**Density, mean nearest-neighbour distance and formation energy for a set of crystals that contain tellurium**

Values: density, mean nearest-neighbour distance and formation energy of 9 crystals that contain tellurium, obtained from LDA calculations run in SIESTA 5.4.2. The mean atomic mass follows directly from the formula.

| crystal | structure | mean atomic mass (u) | density (g/cm³) | mean nearest-neighbour distance (Å) | formation energy (eV/atom) |
|---|---|---|---|---|---|
| Pb2Bi2Te5 | P-3m1 | 163.4 | 8.117 | 3.066 | −0.2391 |
| HfPtTe2Se2 | Pm | 131.1 | 9.089 | 2.617 | −0.6455 |
| W2TeSe3 | Pmc2_1 | 122.0 | 9.678 | 2.566 | −0.3815 |
| ZrPt3Te3Se5 | P3m1 | 121.2 | 8.833 | 2.624 | −0.5533 |
| PdTe2 | Pa-3 | 120.5 | 8.436 | 2.716 | −0.3219 |
| ZnCdTe2 | Pmc2_1 | 108.2 | 5.911 | 2.663 | −0.2565 |
| W3MoTe4S4 | Pm | 107.2 | 8.393 | 2.535 | −0.4422 |
| Cd4Te2SeS | P4/mmm | 102.0 | 7.131 | 2.874 | −0.3343 |
| Mg3TeSeS | P3m1 | 51.9 | 3.212 | 2.542 | −1.1688 |

The largest mean nearest-neighbour distance belongs to Pb2Bi2Te5 (3.066 Å), the smallest to W3MoTe4S4 (2.535 Å). The formation energy mostly rises with the mean nearest-neighbour distance: a larger mean nearest-neighbour distance tends to come with a higher formation energy.

The trend fails for HfPtTe2Se2 against W3MoTe4S4. With the larger mean nearest-neighbour distance (2.617 Å against 2.535 Å), HfPtTe2Se2 has the lower formation energy (−0.6455 eV/atom against −0.4422 eV/atom). Similar in mean nearest-neighbour distance, at 2.535 Å and 2.542 Å, W3MoTe4S4 and Mg3TeSeS differ clearly in formation energy, at −0.4422 eV/atom and −1.1688 eV/atom.